Effective hole mass, mean nearest-neighbour distance and effective electron mass for crystals that contain oxygen

This memo covers 10 crystals that contain oxygen. Their effective hole mass, mean nearest-neighbour distance and effective electron mass were calculated with CP2K using PBEsol, and the results are tabulated below.

```
crystal    structure  hole mass (mₑ)  mean nearest-neighbour distance (Å)  electron mass (mₑ)
CaO        rock salt             0.8                                2.394                 0.5
BaSrZr2O6        R3m             1.2                                2.236                 0.5
Ba2ScTaO6     P4/mmm             1.6                                2.165                 0.5
LuAlO3           R32             1.7                                2.001                 0.4
MgAlInO4         R3m             2.5                                1.956                 0.3
GeSnO4        P2_1/c             1.9                                1.942                 0.1
HfGe3O8         P2/m             1.5                                1.938                 0.2
SiO2          rutile             1.2                                1.773                 0.4
GeO2            Fddd             2.6                                1.749                 0.4
BiSbP2O10        P-1             2.9                                1.687                 1.2
```

For mean nearest-neighbour distance, the extremes are CaO at 2.394 Å and BiSbP2O10 at 1.687 Å, the former being the largest and the latter the smallest in the table. On the whole, crystals with a larger mean nearest-neighbour distance have a smaller effective hole mass. LuAlO3 and SiO2 are an exception: the mean nearest-neighbour distance of LuAlO3 is larger (2.001 Å against 1.773 Å), but its effective hole mass of 1.7 mₑ is larger than that of SiO2 (1.2 mₑ). Calculations of this kind do not show whether all of these crystals can be made, and some exist only on paper.